# Crystals of the WC type: mean nearest-neighbour distance, Fermi velocity and lattice parameter c

For each of 10 crystals of the WC type, the table gives mean nearest-neighbour distance, Fermi velocity and lattice parameter c. The values come from calculations with r2SCAN+rVV10, carried out in VASP.

```
crystal,mean nearest-neighbour distance (Å),mean Fermi velocity (×10⁵ m/s),c (Å)
BP,2.179,16.27,2.611
MoN,2.179,6.63,2.842
MoP,2.450,6.47,3.180
CoCu,2.467,5.36,4.234
FeNi,2.488,3.80,4.113
CoPd,2.613,3.69,4.224
TaCo,2.642,3.20,4.139
VSe,2.504,3.06,3.245
TiS,2.473,2.53,3.211
TiCo,2.489,2.40,3.719
```

Where the mean nearest-neighbour distance is larger, the Fermi velocity is mostly lower. The tendency does not hold in every case. Compare CoPd and TiS: the former has the larger mean nearest-neighbour distance (2.613 Å against 2.473 Å), but its Fermi velocity is higher (3.69 ×10⁵ m/s against 2.53 ×10⁵ m/s).